# Surface energy, mean nearest-neighbour distance, ionisation energy and minimum direct gap of films with (100) faces

We report the surface energy, mean nearest-neighbour distance, ionisation energy and minimum direct gap of 7 films with (100) faces, calculated at the PBE level with CP2K.

```
crystal      crystal structure    film  surface energy (J/m²)  mean nearest-neighbour distance (Å)  ionisation energy (eV)  minimum direct gap (eV)
HfO2(100)             I4_1/amd   4.0 Å                   0.96                                1.963                   7.136                      4.5
ScGaO3(100)               C2/m  12.7 Å                   0.53                                1.910                   6.597                      3.4
TiO2(100)                 Pbcn   9.0 Å                   1.13                                1.842                   7.754                      2.3
GeO2(100)               rutile  11.1 Å                   0.80                                1.883                   8.219                      1.6
NbGaO4(100)               Cmmm  13.1 Å                   1.31                                1.893                   7.362                      1.4
SnO2(100)               rutile  14.5 Å                   1.09                                2.085                   8.094                      0.8
GeSnO4(100)               Cmmm  12.9 Å                   0.95                                1.938                   8.014                      0.4
```

The surface energy does not follow the minimum direct gap in any obvious way here. NbGaO4(100) shows the highest surface energy in the table, at 1.31 J/m², while ScGaO3(100) shows the lowest, at 0.53 J/m².